In VASP, with PBEsol, the density of states near the Fermi level, maximum shift of a host atom and outward shift of the neighbours were calculated for 8 point defects in crystals that contain nitrogen, and the table reports the results.

```
crystal    crystal structure                                               defect  DOS within 0.4 eV of the Fermi level (states/eV per atom)  max. shift of a host atom (Å)  mean outward shift of neighbours (Å)
Zr3CN2                I4/mmm   Zr vacancy (next to 1 C and 5 N), cell of 29 atoms                                                      0.226                           0.13                                 0.127
Zr4Hf2CN5               P3m1      C-on-N antisite (site 2 of 5), cell of 36 atoms                                                      0.277                           0.02                                -0.010
HfTaNbN3              P2_1/m                         Ta vacancy, cell of 23 atoms                                                      0.290                           0.25                                 0.070
Ti4CN3                 Pm-3m   Ti vacancy (next to 2 C and 4 N), cell of 31 atoms                                                      0.321                           0.07                                 0.044
TaN                NiAs type                          N vacancy, cell of 35 atoms                                                      0.344                           0.03                                 0.032
Ti2NbN3               I4/mmm  N vacancy (next to 4 Nb and 2 Ti), cell of 29 atoms                                                      0.435                           0.08                                -0.050
TaNbN                   P3m1                         Ta vacancy, cell of 26 atoms                                                      0.453                           0.07                                 0.058
Ba6NaLiN2              P-6m2                          N vacancy, cell of 29 atoms                                                      0.935                           0.21                                 0.199
```

The maximum shift of a host atom ranges from 0.02 Å for the C-on-N antisite in Zr4Hf2CN5 to 0.25 Å for the Ta vacancy in HfTaNbN3. In general, a larger maximum shift of a host atom goes with a larger outward shift of the neighbours in this table. With a maximum shift of a host atom of 0.08 Å, the N vacancy in Ti2NbN3 exceeds the N vacancy in TaN (0.03 Å) in this respect, yet the outward shift of the neighbours of the N vacancy in Ti2NbN3, -0.050 Å, is smaller than that of the N vacancy in TaN, 0.032 Å.